Listed are 7 films that contain gallium and their minimum direct gap and mean nearest-neighbour distance. The calculations used PBE+D3 and were carried out in CP2K.

| crystal | crystal structure | film | minimum direct gap (eV) | mean nearest-neighbour distance (Å) |
|---|---|---|---|---|
| Ga2AsN(11-20) | R3m | 5.5 Å | 0.675 | 2.0659 |
| Ga2In2SbAsN2(11-20) | – | 8 Å, Sb at the surface | 0.445 | 2.1225 |
| Ga2In2AsPN2(11-20) | – | 8 Å, P at the surface | 0.618 | 2.0892 |
| GaIn2Sb3(010) | Imm2 | 13.5 Å | 0.281 | 2.7614 |
| GaInAsN(11-20) | – | 8 Å, As at the surface | 0.571 | 2.1019 |
| GaCuSe2(110) | I-42d | 4.0 Å | 1.675 | 2.3725 |
| GaInSbP(11-20) | R3m | 4.2 Å | 1.625 | 2.4636 |

Sorted by minimum direct gap, the crystals show no orderly pattern in their mean nearest-neighbour distances. Splitting the table helps here. The 4 crystals that contain nitrogen have a mean minimum direct gap of 0.577 eV, the others one of 1.194 eV. Among these crystals, GaCuSe2(110) has the largest minimum direct gap (1.675 eV) and GaIn2Sb3(010) the smallest minimum direct gap (0.281 eV).